The values in this table were calculated, not taken from elsewhere: mean nearest-neighbour distances for 14 crystals of three elements, from PBEsol+SOC runs in the unnamed plane-wave code. The mean atomic mass was not a result of the calculations but followed from the formula.

| crystal | structure | mean atomic mass (u) | mean nearest-neighbour distance (Å) |
|---|---|---|---|
| LiH2N | I-4 | 5.74 | 1.291 |
| AgH2N | I-4 | 30.97 | 1.355 |
| HfSiO4 | I4_1/amd | 45.10 | 1.710 |
| NbBiO4 | Cmmm | 60.98 | 2.036 |
| LaOF | P4/nmm | 57.97 | 2.363 |
| GePb3C2 | P3m1 | 119.71 | 2.422 |
| LaClO | P4/nmm | 63.45 | 2.614 |
| MgSnSe3 | R-3 | 75.99 | 2.656 |
| AlAuTe2 | I-42d | 119.79 | 2.658 |
| MgNi2Te3 | P6_322 | 87.42 | 2.687 |
| LiMgBi | half-Heusler | 80.08 | 2.816 |
| GeSnSe2 | R-3m | 87.32 | 2.843 |
| PbBi2Te4 | I-4m2 | 162.22 | 3.125 |
| CsMgBi | P4/nmm | 122.06 | 3.282 |

In terms of mean nearest-neighbour distance, CsMgBi was at the top with 3.282 Å and LiH2N at the bottom with 1.291 Å. Crystals with a larger mean nearest-neighbour distance mostly had a higher mean atomic mass as well. This did not hold for LiMgBi compared with GePb3C2. With a larger mean nearest-neighbour distance of 2.816 Å against 2.422 Å, LiMgBi still had a lower mean atomic mass, 80.08 u against 119.71 u.